r2SCAN calculations in the unnamed plane-wave code give the defect formation energy and maximum shift of a host atom shown below for 9 hydrogen interstitials.

| crystal | crystal structure | defect | defect formation energy (eV) | max. shift of a host atom (Å) |
|---|---|---|---|---|
| Ge4Te3S | Cm | H interstitial, cell of 33 atoms | 0.984 | 0.980 |
| Hg2TeSe | P-4m2 | H interstitial, cell of 33 atoms | 0.796 | 0.855 |
| Ca3ZnCu2O6 | P2/m | H interstitial, cell of 25 atoms | 0.329 | 0.734 |
| MgCdSe2 | P3m1 | H interstitial, cell of 37 atoms | 2.220 | 0.622 |
| AlGa3In3Sb7 | R3m | H interstitial, cell of 43 atoms | 1.262 | 0.538 |
| LaAu | Cmcm | H interstitial, −0.5% biaxial strain in the (001) plane, cell of 25 atoms | −0.483 | 0.237 |
| HfVN2 | P-6m2 | H interstitial, cell of 33 atoms | 0.444 | 0.162 |
| HfO2 | Pca2_1 | H interstitial, cell of 25 atoms | 3.152 | 0.138 |
| W3Mo2 | I4/mmm | H interstitial, cell of 26 atoms | 0.675 | 0.064 |

The maximum shift of a host atom and the defect formation energy show no clear relation in this table. Values of maximum shift of a host atom run from 0.064 Å (the H interstitial in W3Mo2) up to 0.980 Å (the H interstitial in Ge4Te3S).

These defects carry no charge, and their energies assume atoms exchanged with the pure elements.